## Crystals of space group Pmn2_1 and their calculated minimum direct gaps

For 17 crystals of space group Pmn2_1, the table gives the minimum direct gaps. These are calculated values, obtained with HSE06@PBE in GPAW. The atomic positions and cell shapes come from an earlier relaxation with PBE. The mean atomic mass is not a result of the calculations. It follows directly from the formula of each crystal.

| crystal | mean atomic mass (u) | minimum direct gap (eV) |
|---|---|---|
| SrCaH4 | 21.96 | 4.919 |
| LiAgH2 | 29.21 | 2.925 |
| GaAlN2 | 31.18 | 4.029 |
| BaMgF4 | 39.60 | 7.918 |
| GaAlP2 | 39.66 | 2.253 |
| BaSrF4 | 50.16 | 8.965 |
| PbSO4 | 50.54 | 5.485 |
| TaNbO5 | 50.55 | 4.799 |
| HfMoO5 | 50.63 | 2.435 |
| AuHO2 | 57.49 | 3.466 |
| GaAlAs2 | 61.64 | 1.643 |
| TaNbS5 | 62.02 | 1.967 |
| HfWO5 | 63.19 | 2.594 |
| GaInAsP | 72.61 | 0.929 |
| TaNbSe5 | 95.53 | 1.565 |
| Cs2InAuBr6 | 105.70 | 1.489 |
| OsTeSe | 132.27 | 1.534 |

The minimum direct gap ranges from 0.929 eV for GaInAsP up to 8.965 eV for BaSrF4. In most of the table, the mean atomic mass falls as the minimum direct gap rises, so that a larger minimum direct gap tends to come with a lower mean atomic mass. PbSO4 and LiAgH2 go against this. Although PbSO4 has the larger minimum direct gap of the two (5.485 eV and 2.925 eV), its mean atomic mass of 50.54 u is higher than the 29.21 u of LiAgH2. Along GaAlN2 4.029 eV, GaAlP2 2.253 eV, GaAlAs2 1.643 eV, where a single element moves down its group, the minimum direct gap decreases steadily.